### Point defects in crystals that contain iridium: defect formation energy and density of states near the Fermi level

Calculated here with PBEsol in VASP 6.6.1: defect formation energy and density of states near the Fermi level of 15 point defects in crystals that contain iridium, one row per crystal.

```
crystal      crystal structure                                                                            defect  defect formation energy (eV)  DOS within 0.4 eV of the Fermi level (states/eV per atom)
Ir                         hcp                                                 Ir interstitial, cell of 37 atoms                          10.2                                                        1.1
IrO2                      Cmmm  O vacancy (site 2 of 2), +1% biaxial strain in the (110) plane, cell of 23 atoms                           3.7                                                        0.5
LiAl2Ir                Heusler                                                      Ir vacancy, cell of 31 atoms                           3.2                                                        0.3
PaIr3                   P4/mmm      Ir-on-Pa antisite, +2.4% biaxial strain in the (001) plane, cell of 32 atoms                           2.8                                                        0.8
Al4CuIr                   I422                                                      Ir vacancy, cell of 23 atoms                           2.7                                                        0.4
PdPtIr2Si4                  Pm                                                      Pt vacancy, cell of 31 atoms                           2.6                                                        0.2
PtIrSi2                 Pmc2_1                                                      Ir vacancy, cell of 31 atoms                           2.5                                                        0.2
Zr2Ir                   I4/mcm                                                 Ir interstitial, cell of 25 atoms                           2.4                                                        1.0
Ti3Ir3Si2Ge                P-6                              Si vacancy (next to 6 Ir and 3 Ti), cell of 26 atoms                           2.3                                                        0.6
PtIrSiGe                Pmc2_1                                                      Pt vacancy, cell of 31 atoms                           2.3                                                        0.2
Ir6Ru                     C2/m                              Ir vacancy (next to 9 Ir and 3 Ru), cell of 27 atoms                           2.3                                                        1.0
LaIr3                     R-3m                                Ir-on-La antisite (16-fold site), cell of 36 atoms                           2.1                                                        1.0
Hf2PtIrSi2              Pmc2_1                                               Si-on-Ir antisite, cell of 24 atoms                           1.8                                                        0.4
SrIrP                    P2_13                                                      Ir vacancy, cell of 23 atoms                           1.8                                                        0.3
Be2AlGaIr4                R-3m                                               Be-on-Ga antisite, cell of 32 atoms                           0.1                                                        0.4
```

Across these crystals, density of states near the Fermi level and defect formation energy do not follow each other in any evident way. For the defect energies, atoms are exchanged with the pure elements and the defects are neutral.